Sheets that contain tellurium, calculated effective hole mass and effective electron mass

Calculated values (PBE, PySCF 2.15.1) of the effective hole mass and effective electron mass are tabulated for 6 sheets that contain tellurium.

| crystal | hole mass (mₑ) | electron mass (mₑ) |
|---|---|---|
| Mo4Te4SeS3 | 5.3 | 0.746 |
| MoTeS | 2.7 | 0.689 |
| MoTeSe | 0.8 | 0.629 |
| InGeBiTe4 | 0.4 | 0.243 |
| GePb3TeSe2S | 0.2 | 0.135 |
| BiSb3Te6 | 0.5 | 0.094 |

Where the effective electron mass is larger, the effective hole mass is mostly larger too. InGeBiTe4 and BiSb3Te6 run against this. InGeBiTe4 has the larger effective electron mass (0.243 mₑ against 0.094 mₑ), but its effective hole mass, 0.4 mₑ, is smaller than the 0.5 mₑ of BiSb3Te6. Effective hole mass: maximum for Mo4Te4SeS3 (5.3 mₑ), minimum for GePb3TeSe2S (0.2 mₑ).